### Crystals of space group P2/m, net spin moment per atom, formation energy, density and volume per atom

Below are 15 crystals of space group P2/m with their net spin moment per atom, formation energy, density and volume per atom. All values were calculated in VASP at the PBEsol level. Bear in mind that some of these crystals exist only on paper. Calculations like these do not show whether they can be made.

| crystal | net moment per atom (μB) | formation energy (eV/atom) | density (g/cm³) | volume per atom (Å³) |
|---|---|---|---|---|
| FeCo3 | 1.81 | 0.03 | 9.1 | 10.594 |
| Co5Ni | 1.46 | 0.01 | 9.4 | 10.374 |
| FeCoPd2 | 1.34 | 0.06 | 10.5 | 12.994 |
| MnFePd3Pt3 | 1.08 | -0.21 | 14.8 | 14.261 |
| Co2CuPt | 0.93 | 0.06 | 13.0 | 12.044 |
| Co2NiCu | 0.92 | 0.10 | 9.4 | 10.602 |
| Cr3CoAs4 | 0.85 | -0.16 | 7.2 | 14.801 |
| CoNi2Pt | 0.84 | -0.02 | 13.1 | 11.763 |
| Cr3MoO8 | 0.59 | -2.03 | 5.4 | 9.770 |
| Ni5Pd | 0.59 | 0.04 | 9.9 | 11.182 |
| TiCrN2 | 0.54 | -1.27 | 6.0 | 8.887 |
| TaVTe4 | 0.21 | -0.32 | 8.2 | 25.201 |
| MnReS4 | 0.14 | -0.56 | 7.1 | 14.471 |
| Li2TiCoO4 | 0.12 | -2.19 | 4.5 | 8.546 |
| Al7Co3Ni2Pt2 | 0.12 | -0.72 | 8.4 | 12.307 |

- Averaged over the 3 crystals that contain iron, the net spin moment per atom is 1.41 μB. The remaining crystals average 0.61 μB.
- There is a general tendency here for a higher formation energy to go with a larger net spin moment per atom.
- Ni5Pd goes against this: its formation energy is higher than that of MnFePd3Pt3 (0.04 eV/atom against -0.21 eV/atom), yet its net spin moment per atom of 0.59 μB is smaller than the 1.08 μB of MnFePd3Pt3.